Crystals that contain scandium: density and volume per atom

We calculated the density and volume per atom of 11 crystals that contain scandium with r2SCAN, using VASP. The table collects the results. The column with the mean atomic mass needs no calculation. The formula fixes it.

```
crystal,structure,mean atomic mass (u),density (g/cm³),volume per atom (Å³)
NaScSe2,P4/mmm,56.47,4.3,21.76
Sc3ReBi,Pm-3m,106.01,6.2,28.59
ScH,I4/mmm,22.98,3.2,11.93
Sc2Al,P6_3/mmc,38.96,3.0,21.34
ScZr,WC type,68.09,4.7,24.06
ScHO2,R-3m,19.49,3.2,10.06
ScB,zinc blende,27.88,2.4,19.48
ScIn3,Cu3Au type,97.35,7.1,22.70
ScF3,ReO3 type,25.49,2.6,16.49
ScAl7N8,P3m1,21.62,3.3,10.86
ScTl,rock salt,124.67,8.0,26.00
```

The density ranges from 2.4 g/cm³ for ScB up to 8.0 g/cm³ for ScTl. Crystals with a higher density mostly have a higher mean atomic mass too. ScHO2 and ScB go against this. ScHO2 has the higher density, 3.2 g/cm³ to 2.4 g/cm³, while its mean atomic mass of 19.49 u is lower than the 27.88 u of ScB. Why is ScB less dense than ScHO2 when its atoms are heavier? Density is mean atomic mass divided by volume per atom, and the volume per atom of ScB is 19.48 Å³, against 10.06 Å³ for ScHO2. That larger volume decides it. Another pair that does not fit is ScAl7N8 and Sc2Al. With 3.3 g/cm³ against 3.0 g/cm³, ScAl7N8 has the higher density. Its mean atomic mass, however, is lower: 21.62 u for ScAl7N8 against 38.96 u for Sc2Al. Compared with ScAl7N8, Sc2Al has heavier atoms and still the lower density. That follows from the room its atoms take up, 21.34 Å³ against 10.86 Å³, since density is mean atomic mass divided by volume per atom.